Mean nearest-neighbour distance, maximum zone-centre phonon frequency without LO shift and minimum optical phonon frequency of crystals that contain tin

The table lists the mean nearest-neighbour distance, maximum zone-centre phonon frequency without LO shift and minimum optical phonon frequency of 11 crystals that contain tin, which we calculate with PBE in VASP 6.6.1.

```json
[
  {"crystal": "Si2SnC", "structure": "Fmm2", "mean nearest-neighbour distance (Å)": 2.00, "max. phonon at Γ, no LO shift (cm⁻¹)": 668, "min. optical phonon at Γ (cm⁻¹)": 138.00},
  {"crystal": "AlSn", "structure": "WC type", "mean nearest-neighbour distance (Å)": 2.94, "max. phonon at Γ, no LO shift (cm⁻¹)": 221, "min. optical phonon at Γ (cm⁻¹)": 122.29},
  {"crystal": "SrGaSnH", "structure": "P3m1", "mean nearest-neighbour distance (Å)": 2.20, "max. phonon at Γ, no LO shift (cm⁻¹)": 1149, "min. optical phonon at Γ (cm⁻¹)": 96.94},
  {"crystal": "Rb2Sn2O5", "structure": "P4/mmm", "mean nearest-neighbour distance (Å)": 2.25, "max. phonon at Γ, no LO shift (cm⁻¹)": 652, "min. optical phonon at Γ (cm⁻¹)": 82.19},
  {"crystal": "GeSnS2", "structure": "Cm", "mean nearest-neighbour distance (Å)": 2.61, "max. phonon at Γ, no LO shift (cm⁻¹)": 237, "min. optical phonon at Γ (cm⁻¹)": 73.09},
  {"crystal": "AgSn", "structure": "Pmmn", "mean nearest-neighbour distance (Å)": 3.00, "max. phonon at Γ, no LO shift (cm⁻¹)": 120, "min. optical phonon at Γ (cm⁻¹)": 40.35},
  {"crystal": "Na2AgSn", "structure": "P6_3/mmc", "mean nearest-neighbour distance (Å)": 3.05, "max. phonon at Γ, no LO shift (cm⁻¹)": 159, "min. optical phonon at Γ (cm⁻¹)": 31.22},
  {"crystal": "RbLaSn2O6", "structure": "P4/mmm", "mean nearest-neighbour distance (Å)": 2.22, "max. phonon at Γ, no LO shift (cm⁻¹)": 678, "min. optical phonon at Γ (cm⁻¹)": -36.84},
  {"crystal": "NaSn2BiO6", "structure": "P4mm", "mean nearest-neighbour distance (Å)": 2.13, "max. phonon at Γ, no LO shift (cm⁻¹)": 723, "min. optical phonon at Γ (cm⁻¹)": -76.93},
  {"crystal": "Sr2ZrSnO6", "structure": "I4/m", "mean nearest-neighbour distance (Å)": 2.19, "max. phonon at Γ, no LO shift (cm⁻¹)": 751, "min. optical phonon at Γ (cm⁻¹)": -82.68},
  {"crystal": "La2TiSnO6", "structure": "R-3", "mean nearest-neighbour distance (Å)": 2.12, "max. phonon at Γ, no LO shift (cm⁻¹)": 603, "min. optical phonon at Γ (cm⁻¹)": -89.17}
]
```

The data show a broad trend in which the maximum zone-centre phonon frequency without LO shift is lower where the mean nearest-neighbour distance is larger. The tendency does not hold for SrGaSnH and Si2SnC. With a mean nearest-neighbour distance of 2.20 Å, SrGaSnH exceeds Si2SnC (2.00 Å) in this respect, but its maximum zone-centre phonon frequency without LO shift of 1149 cm⁻¹ is higher than that of Si2SnC, which is 668 cm⁻¹. The maximum zone-centre phonon frequency without LO shift separates SrGaSnH (1149 cm⁻¹) clearly from RbLaSn2O6 (678 cm⁻¹), even though their values of mean nearest-neighbour distance are nearly equal at 2.20 Å and 2.22 Å.

The table lists imaginary phonon frequencies with a negative sign. Where one appears, the structure is not stable in this form.